Below are minimum direct gaps of 15 crystals that contain zinc. The values come from PBEsol calculations run in CP2K 2026.2. Geometry came from a prior r2SCAN relaxation. The mass column is derived from the formula alone.

<table>
<tr><th>crystal</th><th>mean atomic mass (u)</th><th>minimum direct gap (eV)</th></tr>
<tr><td>ZnSiO3 (R-3)</td><td>28.3</td><td>4.04</td></tr>
<tr><td>V2ZnO6 (C2/m)</td><td>29.3</td><td>2.24</td></tr>
<tr><td>MgZn2O3 (Cmc2_1)</td><td>33.8</td><td>1.27</td></tr>
<tr><td>MgZn2O3 (Imm2)</td><td>33.8</td><td>1.24</td></tr>
<tr><td>MgZnMo2O8 (P2)</td><td>34.1</td><td>2.38</td></tr>
<tr><td>MgZn4O5 (I-4m2)</td><td>36.6</td><td>0.93</td></tr>
<tr><td>Mg3Zn3P4 (P-43m)</td><td>39.3</td><td>0.54</td></tr>
<tr><td>Sc2ZnSnN4 (Pm)</td><td>41.3</td><td>0.96</td></tr>
<tr><td>HfZn2SiO6 (P2_1/c)</td><td>43.3</td><td>3.24</td></tr>
<tr><td>MgZn4S5 (I-4m2)</td><td>44.6</td><td>2.12</td></tr>
<tr><td>InGaZnO4 (R3m)</td><td>44.8</td><td>1.07</td></tr>
<tr><td>BaZnF4 (Cmc2_1)</td><td>46.5</td><td>4.43</td></tr>
<tr><td>ZnAg2O4 (I4_1/a)</td><td>49.3</td><td>0.82</td></tr>
<tr><td>Hf4ZnCdO10 (Amm2)</td><td>65.7</td><td>3.64</td></tr>
<tr><td>MgZn2Te3 (Cmc2_1)</td><td>89.6</td><td>1.34</td></tr>
</table>

Minimum direct gap is largest for BaZnF4, at 4.43 eV, and smallest for Mg3Zn3P4, at 0.54 eV. Within these crystals, minimum direct gap says little about mean atomic mass. For the 7 crystals that contain magnesium, the mean minimum direct gap comes to 1.40 eV. The other crystals give 2.56 eV.